Calculated mean nearest-neighbour distance and density of crystals that contain iron

The following entries cover 9 crystals that contain iron. Their mean nearest-neighbour distance and density are calculated values, obtained with r2SCAN in the unnamed plane-wave code. The mean atomic mass requires no calculation beyond the formula itself.

```json
[
  {"crystal": "FeSbO4 (Cmmm)", "mean nearest-neighbour distance (Å)": 1.98, "density (g/cm³)": 6.02, "mean atomic mass (u)": 40},
  {"crystal": "MnFe3 (Pmma)", "mean nearest-neighbour distance (Å)": 2.44, "density (g/cm³)": 8.12, "mean atomic mass (u)": 56},
  {"crystal": "Fe5Co (P-62m)", "mean nearest-neighbour distance (Å)": 2.38, "density (g/cm³)": 9.49, "mean atomic mass (u)": 56},
  {"crystal": "Fe3Ni2 (C2/m)", "mean nearest-neighbour distance (Å)": 2.42, "density (g/cm³)": 8.35, "mean atomic mass (u)": 57},
  {"crystal": "Fe7Ru (P-6m2)", "mean nearest-neighbour distance (Å)": 2.40, "density (g/cm³)": 9.84, "mean atomic mass (u)": 61},
  {"crystal": "Ga3Fe (P4_2/mnm)", "mean nearest-neighbour distance (Å)": 2.35, "density (g/cm³)": 7.08, "mean atomic mass (u)": 66},
  {"crystal": "Nb2Fe3Mo (R-3m)", "mean nearest-neighbour distance (Å)": 2.53, "density (g/cm³)": 9.13, "mean atomic mass (u)": 75},
  {"crystal": "FeNi4Pd2Pt (P4mm)", "mean nearest-neighbour distance (Å)": 2.52, "density (g/cm³)": 11.56, "mean atomic mass (u)": 87},
  {"crystal": "VFeBi (half-Heusler)", "mean nearest-neighbour distance (Å)": 2.55, "density (g/cm³)": 10.26, "mean atomic mass (u)": 105}
]
```

Of the crystals listed, VFeBi has the largest mean nearest-neighbour distance, at 2.55 Å, and FeSbO4 the smallest, at 1.98 Å. There is a general tendency for the mean nearest-neighbour distance to be larger in crystals with a higher mean atomic mass. One exception is Ga3Fe: its mean atomic mass of 66 u is higher than the 56 u of MnFe3, but its mean nearest-neighbour distance, 2.35 Å, is smaller than that of MnFe3, 2.44 Å.